Computed values: ionisation energy, minimum direct gap and electron affinity of films that contain phosphorus

Here are 10 films that contain phosphorus. For each one the table gives the ionisation energy, minimum direct gap and electron affinity. These are calculated values, from r2SCAN+D3(BJ) runs in GPAW 26.7.0. Structural relaxation was done first, with PBEsol, not with the method used for the values here.

<table>
<tr><th>crystal</th><th>crystal structure</th><th>film</th><th>ionisation energy (eV)</th><th>minimum direct gap (eV)</th><th>electron affinity (eV)</th></tr>
<tr><td>Al2GaAs2P(11-20)</td><td>P3m1</td><td>4.0 Å</td><td>5.9</td><td>2.4</td><td>3.66</td></tr>
<tr><td>AlIn2P3(010)</td><td>Imm2</td><td>18.2 Å</td><td>5.5</td><td>1.9</td><td>4.00</td></tr>
<tr><td>GaP(110)</td><td>–</td><td>10 Å, P at the surface</td><td>5.6</td><td>1.9</td><td>4.37</td></tr>
<tr><td>GaInP2(100)</td><td>Pmn2_1</td><td>10.0 Å</td><td>5.5</td><td>1.3</td><td>4.15</td></tr>
<tr><td>Ga3As2P(10-10)</td><td>P6_3mc</td><td>10.2 Å</td><td>5.2</td><td>1.3</td><td>3.88</td></tr>
<tr><td>GaIn2AsP2(100)</td><td>Imm2</td><td>8.2 Å</td><td>5.3</td><td>1.6</td><td>3.90</td></tr>
<tr><td>AlP(11-20)</td><td>wurtzite</td><td>5.8 Å</td><td>6.0</td><td>1.8</td><td>4.43</td></tr>
<tr><td>BP(110)</td><td>zinc blende</td><td>16.0 Å</td><td>5.7</td><td>1.8</td><td>5.06</td></tr>
<tr><td>GaIn2P3(100)</td><td>I-4m2</td><td>4.0 Å</td><td>5.5</td><td>1.8</td><td>3.73</td></tr>
<tr><td>Ga5As3P2(100)</td><td>Imm2</td><td>7.9 Å</td><td>5.4</td><td>1.4</td><td>4.03</td></tr>
</table>

Here ionisation energy and minimum direct gap mostly rise together. A higher ionisation energy usually comes with a larger minimum direct gap. GaInP2(100) is an exception. Its ionisation energy is higher than that of GaIn2AsP2(100) (5.5 eV against 5.3 eV). Yet its minimum direct gap is smaller: 1.3 eV against 1.6 eV.